Computed shear modulus, bulk modulus, formation energy and density, crystals of space group Pc

The table below gives calculated shear modulus, bulk modulus, formation energy and density for 10 crystals of space group Pc, obtained with PET-OMat-S as implemented in UPET.

| crystal | shear modulus (GPa) | bulk modulus (GPa) | formation energy (eV/atom) | density (g/cm³) |
|---|---|---|---|---|
| CsRbBr8 | 2 | 4 | -0.9599 | 3.44 |
| Na2AlGaTe4 | 7 | 21 | -0.6463 | 3.86 |
| Li2AlGaTe4 | 14 | 27 | -0.6831 | 4.20 |
| Li2AlGaSe4 | 19 | 36 | -1.0067 | 3.71 |
| HfTiS4 | 41 | 95 | -1.2540 | 5.24 |
| Nb4Bi2SbAs | 51 | 122 | 0.0220 | 9.46 |
| Zn2GeSnN4 | 77 | 142 | -0.1125 | 6.12 |
| Nb4SbAsN2 | 61 | 162 | -0.5164 | 7.75 |
| Ti3MoN2 | 87 | 185 | -1.1119 | 5.92 |
| Zr2TaNbC2N2 | 148 | 256 | -1.1341 | 8.93 |

Sorting the table by bulk modulus shows that the shear modulus is mostly higher where the bulk modulus is higher, though not in every case. Nb4SbAsN2 and Zn2GeSnN4 go against this tendency. The bulk modulus of Nb4SbAsN2 is higher (162 GPa compared with 142 GPa), but its shear modulus, at 61 GPa, is lower than the 77 GPa of Zn2GeSnN4. Of the crystals in the table, 4 contain nitrogen. Their mean shear modulus is 93 GPa, whereas the others average 22 GPa. Zr2TaNbC2N2 has the highest shear modulus of all entries, at 148 GPa. At the other end is CsRbBr8, with 2 GPa.